Table of band gaps for crystals of four elements

This entry records band gaps of 9 crystals of four elements. The values were calculated with revPBE, using GPAW. These calculations used structures relaxed previously with LDA. The mean atomic mass came from the formula, not from the calculations. These results say nothing about whether each crystal can be made. Some of them exist only on paper.

| crystal | mean atomic mass (u) | band gap (eV) |
|---|---|---|
| TiSiN2O (Cc) | 24 | 2.64 |
| SiGeN2O (Cc) | 29 | 4.17 |
| Ca2TaAlO6 (I4/m) | 38 | 4.16 |
| SrCaSn2O6 (Imm2) | 46 | 2.36 |
| CoNiIrSi6 (Imm2) | 53 | 0.00 |
| CrWMo6N8 (Pm) | 58 | 0.00 |
| Na2Ag2TeSe (P4mm) | 78 | 0.31 |
| Y6AlPbC2 (P4/mmm) | 79 | 0.00 |
| TaNbV2Se8 (C2/m) | 84 | 0.00 |

The 4 crystals that contain oxygen had a mean band gap of 3.33 eV, the others one of 0.06 eV. A tendency showed between band gap and mean atomic mass: as one rose, the other mostly fell. Against this tendency, Na2Ag2TeSe had a larger band gap than CoNiIrSi6 (0.31 eV and 0.00 eV) but a higher mean atomic mass (78 u and 53 u).